For 15 films that contain germanium, the ionisation energy, minimum direct gap and electron affinity were calculated with LDA using CP2K 2026.2, and the results are collected in the following table.

| crystal | crystal structure | film | ionisation energy (eV) | minimum direct gap (eV) | electron affinity (eV) |
|---|---|---|---|---|---|
| MgZnGe3O8(100) | – | 10 Å, Zn at the surface | 7.24 | 3.23 | 4.047 |
| CdGeO3(11-20) | R-3c | 7.9 Å | 6.87 | 1.07 | 5.800 |
| MgGe3SnO8(100) | – | 10 Å, Sn at the surface | 6.39 | 3.43 | 2.991 |
| Ge3N4(0001) | P6_3/m | 6.2 Å | 6.36 | 1.35 | 5.002 |
| Zn2Ge2As3P(110) | – | 8 Å, P at the surface | 5.13 | 0.89 | 4.681 |
| Sc2GeS4(100) | I-4m2 | 5.2 Å | 5.12 | 1.67 | 4.266 |
| Si2Ge2SnC(100) | Imm2 | 3.8 Å | 5.08 | 1.22 | 4.196 |
| Si5Ge(11-20) | P3m1 | 3.9 Å, H-capped | 5.01 | 2.13 | 2.875 |
| ZnGeAs2(110) | – | 8 Å, As at the surface | 4.94 | 0.87 | 4.565 |
| Sc2GeTe4(100) | I-4m2 | 8.7 Å | 4.93 | 0.57 | 4.489 |
| GeSnTeSe(11-20) | R3m | 8.3 Å | 4.88 | 0.74 | 4.275 |
| Sc2GeTe3Se(010) | Imm2 | 8.7 Å | 4.72 | 0.62 | 4.504 |
| Si3Ge(100) | Fmm2 | 9.7 Å, H-capped | 4.51 | 1.07 | 3.523 |
| Mg2ZnGeO4(110) | – | 8 Å, Ge at the surface | 4.26 | 3.22 | 2.272 |
| SiGe(0001) | P-6m2 | 6.4 Å, H-capped | 4.19 | 1.37 | 3.158 |

Where the electron affinity is larger, the minimum direct gap is mostly smaller. CdGeO3(11-20) and Sc2GeTe4(100) run against this tendency: the electron affinity of CdGeO3(11-20) is larger (5.800 eV against 4.489 eV), yet its minimum direct gap is larger (1.07 eV against 0.57 eV). The 3 crystals that contain magnesium have a mean minimum direct gap of 3.29 eV, the others one of 1.13 eV. At one end of the range lies MgGe3SnO8(100), with a minimum direct gap of 3.43 eV. At the other lies Sc2GeTe4(100), with 0.57 eV.